**Crystals with the zinc-blende structure: density, lattice parameter a and electronic permittivity**

For 6 crystals with the zinc-blende structure, the density, lattice parameter a and electronic permittivity were calculated with PBE, using VASP, and the results are collected in the following table.

| crystal | density (g/cm³) | a (Å) | electronic relative permittivity |
|---|---|---|---|
| NaCl | 1.6 | 6.24 | 2.08 |
| TlCl | 4.3 | 7.20 | 2.89 |
| TlF | 6.4 | 6.15 | 3.11 |
| TlBr | 4.5 | 7.50 | 3.11 |
| TlI | 4.4 | 7.94 | 3.44 |
| BAs | 5.1 | 4.82 | 9.86 |

The highest density is found for TlF and the lowest for NaCl. On the whole, the crystals with the higher electronic permittivity are also those with the higher density.

Not every pair follows this pattern. For TlI the electronic permittivity is 3.44 and for TlF it is 3.11, so TlI has the higher electronic permittivity, yet the density of TlI, 4.4 g/cm³, is lower than the 6.4 g/cm³ of TlF. The density does not change in one direction along the series TlF 6.4 g/cm³, TlCl 4.3 g/cm³, TlBr 4.5 g/cm³, TlI 4.4 g/cm³, although only one element is replaced by the next one down its group.